**Results for single layers: band gap and ionisation energy**

The table lists the calculated band gap and ionisation energy of 11 single layers. All values were obtained with PBEsol in PySCF. Prior to these calculations, all structures had been relaxed with PBE.

```json
[
  {"crystal": "PbBr2", "band gap (eV)": 2.77, "ionisation energy (eV)": 7.2},
  {"crystal": "InS", "band gap (eV)": 1.55, "ionisation energy (eV)": 6.3},
  {"crystal": "Sc2BiSbTe4Se2", "band gap (eV)": 0.63, "ionisation energy (eV)": 5.4},
  {"crystal": "GeS2", "band gap (eV)": 1.31, "ionisation energy (eV)": 5.4},
  {"crystal": "GaSe", "band gap (eV)": 1.69, "ionisation energy (eV)": 5.9},
  {"crystal": "As", "band gap (eV)": 0.86, "ionisation energy (eV)": 4.4},
  {"crystal": "PbCl2", "band gap (eV)": 2.93, "ionisation energy (eV)": 7.4},
  {"crystal": "HgSnCl4", "band gap (eV)": 1.95, "ionisation energy (eV)": 6.9},
  {"crystal": "CdSnCl4", "band gap (eV)": 2.93, "ionisation energy (eV)": 6.9},
  {"crystal": "GeSe2", "band gap (eV)": 0.47, "ionisation energy (eV)": 4.7},
  {"crystal": "InSe", "band gap (eV)": 1.32, "ionisation energy (eV)": 5.9}
]
```

In general, a larger band gap is accompanied by a higher ionisation energy. One deviation from the trend is found when CdSnCl4 is compared with PbBr2: with a larger band gap (2.93 eV against 2.77 eV), CdSnCl4 nevertheless has an ionisation energy that is lower (6.9 eV against 7.2 eV). When the crystals are divided according to whether they contain chlorine, the mean ionisation energy is 7.1 eV for the 3 that do and 5.7 eV for those that do not. Of the crystals listed, PbCl2 has the highest ionisation energy (7.4 eV) and As the lowest ionisation energy (4.4 eV).